The following data cover 13 films that contain oxygen. Their density of states near the Fermi level and work function were calculated with PBE, using CP2K. Before these calculations, the crystal structures were relaxed with PBEsol.

```
crystal        crystal structure                    film  DOS within 0.2 eV of the Fermi level (states/eV per atom)  work function (eV)
LaO(110)               rock salt                   7.2 Å                                                      0.737                2.36
ZrTi2N2O(110)               I4mm                   4.4 Å                                                      0.586                2.39
Ti2O3(0001)                 R-3c                   9.3 Å                                                      1.019                2.99
RuO2(110)                   Pa-3                   3.4 Å                                                      0.819                5.16
TiO(11-20)                     –  8 Å, Ti at the surface                                                      0.755                3.70
TiNbO4(010)                 Cmmm                  10.1 Å                                                      0.565                4.35
NaMoO2(11-20)               R-3m                   7.1 Å                                                      0.226                2.32
RuGeO4(010)                 Cmmm                  12.7 Å                                                      0.507                6.28
CuPtO2(110)                 Pmna                   6.6 Å                                                      0.719                5.08
WO2(001)                  rutile                   8.0 Å                                                      0.488                3.50
IrO2(100)                 rutile                  11.2 Å                                                      0.802                6.09
CuSnO2(100)               P4/nmm                   7.6 Å                                                      0.362                4.58
Hf2CO(10-10)                R-3m                   3.7 Å                                                      0.629                3.64
```

There is no evident connection here between density of states near the Fermi level and work function. Of the crystals listed, RuGeO4(010) has the largest work function (6.28 eV) and NaMoO2(11-20) the smallest work function (2.32 eV).